For 7 crystals of the Cu3Au type we tabulate the lattice parameter a and density. These are computed results, obtained with PBE using CP2K.

| crystal | a (Å) | density (g/cm³) |
|---|---|---|
| AlNi3 | 3.5717 | 7.4 |
| AlPd3 | 3.9115 | 9.6 |
| AlPt3 | 3.9164 | 16.9 |
| Ta3Ni | 4.0424 | 15.1 |
| ScAl3 | 4.1045 | 3.0 |
| LiSc3 | 4.5467 | 2.5 |
| Sr3Ca | 5.9124 | 2.4 |

There is a tendency, rather than a strict rule, for a larger lattice parameter a to accompany a lower density. One case running against this is AlPt3, whose lattice parameter a (3.9164 Å) exceeds that of AlNi3 (3.5717 Å) while its density (16.9 g/cm³) is higher than that of AlNi3 (7.4 g/cm³). The lattice parameter a hardly separates AlPd3 (3.9115 Å) from AlPt3 (3.9164 Å). The density, by contrast, does: 9.6 g/cm³ against 16.9 g/cm³. For the density, the extremes are AlPt3 (16.9 g/cm³) and Sr3Ca (2.4 g/cm³), the former being the highest and the latter the lowest. The series AlNi3 7.4 g/cm³, AlPd3 9.6 g/cm³, AlPt3 16.9 g/cm³ replaces one element by the next one down its group, and the density grows each time.